Point defects in crystals that contain carbon: calculated change in volume per atom and distance to the site's neighbours

Table 1 lists the change in volume per atom and distance to the site's neighbours of 12 point defects in crystals that contain carbon. I calculated all values with SevenNet-0 in SevenNet.

```
crystal	crystal structure	defect	change in volume (%)	mean distance to neighbours (Å)
Si2GeC	Pmn2_1	12.5% In	5.8	2.23
WSiC2	P3m1	Ga-doped, cell of 32 atoms	1.4	2.00
Nb2AsC	P6_3/mmc	12.5% N	-0.1	2.27
Nb5C2N3	Cm	Ta-doped, cell of 30 atoms	-0.1	2.24
TaVC2	P4/mmm	25% W	2.0	2.22
Zr5Al2C3	R-3m	N-doped, cell of 30 atoms	-0.5	2.30
Ti3Nb2C2N3	R3m	16.7% W	-0.8	2.20
LuNi2B2C	I4/mmm	Mn-doped, cell of 30 atoms	0.2	2.07
Al4C3	R-3m	Hg-doped, cell of 28 atoms	3.7	2.30
Nb2InC	P6_3/mmc	25% Cd	0.1	3.15
Ta6AlSiC4	P-6m2	O-doped, cell of 48 atoms	0.0	2.33
HfTaAlC	P-3m1	O-doped, cell of 32 atoms	-0.2	2.23
```

In this set, the change in volume per atom is largest for Si2GeC with 12.5% In and smallest for Ti3Nb2C2N3 with 16.7% W, at 5.8 % and -0.8 % respectively. The change in volume per atom and the distance to the site's neighbours show no consistent relation across these crystals. Averaged over the 3 crystals that contain silicon, the change in volume per atom is 2.4 %. For the other crystals the mean is 0.5 %.